We look at the volume per atom and formation energy of 18 crystals that contain gallium. The numbers are calculated, not measured. The method is PET-OMat-S, and the program is UPET. The column for mean atomic mass comes from the chemical formula alone.

| crystal | structure | volume per atom (Å³) | mean atomic mass (u) | formation energy (eV/atom) |
|---|---|---|---|---|
| GaB2Sb3 | P3m1 | 21.812 | 76.1 | 0.3559 |
| Al5GaSb3P3 | Cm | 25.348 | 55.2 | −0.2769 |
| AlGa2N3 | Immm | 9.321 | 34.7 | −0.4320 |
| AlGaCu2Te4 | Pc | 28.088 | 91.8 | −0.3146 |
| AlGaInN3 | P2_1 | 12.586 | 42.3 | −0.6380 |
| AlGaAg2Te4 | Pc | 31.580 | 102.9 | −0.3300 |
| ScAlGa2N4 | Pm | 12.169 | 33.4 | −0.9902 |
| Al3GaSbAs3 | Imm2 | 25.203 | 62.1 | −0.3420 |
| Al3Ga2As4P | R3m | 23.065 | 55.1 | −0.4436 |
| GaAlAs2 | C2 | 23.678 | 61.6 | −0.4054 |
| Ti2GaSeS2 | C2 | 17.066 | 51.4 | −0.7980 |
| AlGaIn2Sb4 | Pm | 33.168 | 101.7 | −0.1058 |
| Lu2Ga8Pd | P4/mmm | 18.662 | 92.2 | −0.4824 |
| Ga3InN4 | P-6m2 | 12.599 | 47.5 | −0.0810 |
| GaFeMo | I4mm | 13.410 | 73.8 | −0.0700 |
| AlGa4InAs6 | Cm | 24.696 | 72.5 | −0.3240 |
| Sc3AlGa4S12 | R3 | 19.808 | 41.3 | −1.0439 |
| Ga5BSb5As | Pmm2 | 26.830 | 86.9 | 0.0198 |

A higher mean atomic mass usually means a larger volume per atom in this table. The link is a tendency, not an exact one. An exception appears with Lu2Ga8Pd and Al5GaSb3P3. Of the two, Lu2Ga8Pd has the higher mean atomic mass: 92.2 u versus 55.2 u. Its volume per atom, however, is smaller: 18.662 Å³ versus 25.348 Å³.